The following table presents calculated values of the maximum gap near the Fermi level and maximum atomic spin moment for 7 point defects in crystals that contain silicon. The calculations were performed in the unnamed plane-wave code with HSE06. Structural relaxation had been carried out beforehand with r2SCAN, and the resulting structures were used without further change.

| crystal | crystal structure | defect | max. gap near the Fermi level (eV) | max. spin moment of an atom (μB) |
|---|---|---|---|---|
| Si3GeO8 | C2 | B-doped, cell of 48 atoms | 5.3 | 0.34 |
| BeSiN2 | Pna2_1 | Bi-doped, cell of 64 atoms | 2.6 | 0.20 |
| SiGe3O8 | C2/m | Ge vacancy (site 1 of 2), cell of 47 atoms | 2.3 | 0.67 |
| Si5GeN8 | I-4 | 10% Al | 4.6 | 0.07 |
| RuSi | P2_13 | Co-doped, cell of 32 atoms | 0.3 | 1.52 |
| Mg2SiO4 | Cmc2_1 | Ga-doped, cell of 42 atoms | 5.9 | 0.20 |
| SiC | R3m | 14.3% Bi | 0.5 | 0.48 |

A tendency can be observed for the maximum gap near the Fermi level to be smaller in crystals whose maximum atomic spin moment is larger, though not without exceptions. Compared with Bi-doped BeSiN2, B-doped Si3GeO8 has the larger maximum atomic spin moment (0.34 μB against 0.20 μB) and nevertheless the larger maximum gap near the Fermi level (5.3 eV against 2.6 eV), contrary to the tendency.